For 18 crystals that contain nitrogen we have calculated the elastic constant C33, elastic constant C44 and elastic constant C11 with SevenNet-0, and the runs were done in SevenNet 0.13.0. The results are tabulated below.

```
crystal     structure  C33 (GPa)  C44 (GPa)  C11 (GPa)
Sr2NF            R-3m         91         21     100.93
SrEuNF            R3m         97         27     112.22
AlGa2PN2        I-4m2        128         55     179.10
YAlN2            P3m1        188         23     162.21
Ga6AsN5          P31m        207         43     159.88
HfCdN2           P3m1        239         27     250.86
Zr3Ge3N8           R3        254         46     167.74
GdYN2          P4/mmm        267         85     259.23
Zn3BN3         P4/mmm        274         52     283.58
Sc4InN5          R-3m        301         81     312.88
Sc2InBN4       P4/mmm        309         71     236.18
HfTi2Nb2N5        R3m        324        150     396.03
Hf2Ti2TaN5        R3m        354        145     391.75
Zr2HfN3         P-3m1        364        121     392.51
Zr3Si3N8         R-3m        436         72     318.57
HfMoN2          P-3m1        449         77     364.27
ZrHfN2          P-6m2        482        100     382.14
ZrHf2NbN4      P4/mmm        499         57     415.71
```

The elastic constant C33 is highest for ZrHf2NbN4 (499 GPa) and lowest for Sr2NF (91 GPa). By and large, the elastic constant C11 rises with the elastic constant C33. Crystals whose elastic constant C33 is higher tend to have an elastic constant C11 that is higher.

HfMoN2 goes against this: its elastic constant C33 is higher than that of HfTi2Nb2N5 (449 GPa against 324 GPa), yet its elastic constant C11 is lower (364.27 GPa against 396.03 GPa). Likewise for Ga6AsN5 and AlGa2PN2, where Ga6AsN5 has the higher elastic constant C33 of the two at 207 GPa (against 128 GPa for AlGa2PN2) but an elastic constant C11 of 159.88 GPa, which is lower than the 179.10 GPa found for AlGa2PN2. Taking only the 5 crystals that contain zirconium gives a mean elastic constant C33 of 407 GPa. The rest of the table gives 248 GPa.